## Electron affinity, minimum direct gap and mean nearest-neighbour distance for a set of films with (110) faces

The calculations used HSE06 in the unnamed plane-wave code and cover 9 films with (110) faces. For each, the table gives the electron affinity, minimum direct gap and mean nearest-neighbour distance.

| crystal | crystal structure | film | electron affinity (eV) | minimum direct gap (eV) | mean nearest-neighbour distance (Å) |
|---|---|---|---|---|---|
| AuSbTe(110) | C2/c | 12.6 Å | 4.277 | 0.8 | 2.6959 |
| HfO2(110) | P2_1/c | 7.2 Å | 1.618 | 5.4 | 2.0105 |
| Cs4TlCl5(110) | I4 | 15.1 Å | 0.678 | 5.2 | 3.3042 |
| Bi2SeO6(110) | Ccce | 10.7 Å | 3.324 | 4.1 | 1.8734 |
| MgHgTe2(110) | I-42d | 11.4 Å | 3.733 | 2.1 | 2.7699 |
| YTaO4(110) | C2/c | 14.2 Å | 1.021 | 5.2 | 1.9523 |
| LaTaO4(110) | Cmc2_1 | 11.4 Å | 1.067 | 5.6 | 1.9828 |
| SrGeF6(110) | Fm-3m | 11.9 Å | 2.686 | 7.1 | 1.8660 |
| CdSiP2(110) | I-42d | 6.0 Å | 4.530 | 1.2 | 2.2793 |

Across the table, the electron affinity spans from 0.678 eV for Cs4TlCl5(110) up to 4.530 eV for CdSiP2(110). On the whole, the electron affinity and the minimum direct gap move in opposite directions, with a larger electron affinity mostly matching a smaller minimum direct gap. The tendency does not hold for SrGeF6(110) and Cs4TlCl5(110). Although SrGeF6(110) has a larger electron affinity, 2.686 eV compared with 0.678 eV, its minimum direct gap of 7.1 eV is larger than the 5.2 eV of Cs4TlCl5(110). Separating the 4 crystals that contain oxygen from the rest gives mean electron affinity values of 1.757 eV and 3.181 eV, respectively.